Overview of effective electron masses in crystals that contain iodine

This table collects calculated effective electron masses for 11 crystals that contain iodine. The calculations used PBE and were carried out in CP2K. All structures had previously been relaxed with PBEsol. Mean atomic masses are taken from the chemical formulas, not from the calculations.

| crystal | electron mass (mₑ) | mean atomic mass (u) |
|---|---|---|
| NaSr2IO6 (Fm-3m) | 0.48 | 42.1 |
| K3IBr2 (I4/mmm) | 0.37 | 67.3 |
| BaSrI2F2 (P2_1/m) | 0.36 | 86.1 |
| Ba2IBrF2 (P4mm) | 0.58 | 86.6 |
| BaIF (P4/nmm) | 0.53 | 94.4 |
| Rb3Ge3I6Br2Cl (Cm) | 0.08 | 95.4 |
| CsRbSnI3Br3 (C2) | 0.23 | 106.4 |
| Cs2Pb2IBr2Cl3 (Pmm2) | 0.24 | 107.3 |
| Cs2GePbI2Br4 (I4/mmm) | 0.09 | 111.9 |
| Cs2GePbI4Br2 (I4/mmm) | 0.09 | 121.3 |
| RbTlPb2I6 (P4/mmm) | 0.15 | 146.6 |

Ba2IBrF2 shows the largest effective electron mass in the table (0.58 mₑ). The smallest effective electron mass belongs to Rb3Ge3I6Br2Cl (0.08 mₑ). Ranked by effective electron mass, the crystals largely fall in the reverse order in mean atomic mass, but the match is not exact. Compare RbTlPb2I6 and Rb3Ge3I6Br2Cl: the effective electron mass is 0.15 mₑ for RbTlPb2I6 and 0.08 mₑ for Rb3Ge3I6Br2Cl, so RbTlPb2I6 has the larger effective electron mass. Its mean atomic mass is nevertheless higher, at 146.6 u against 95.4 u. Crystals that contain germanium, 3 in total, average 0.09 mₑ in effective electron mass, compared with 0.37 mₑ for the remaining ones. Whether each of these crystals can actually be made is not shown by such calculations, and some exist only on paper.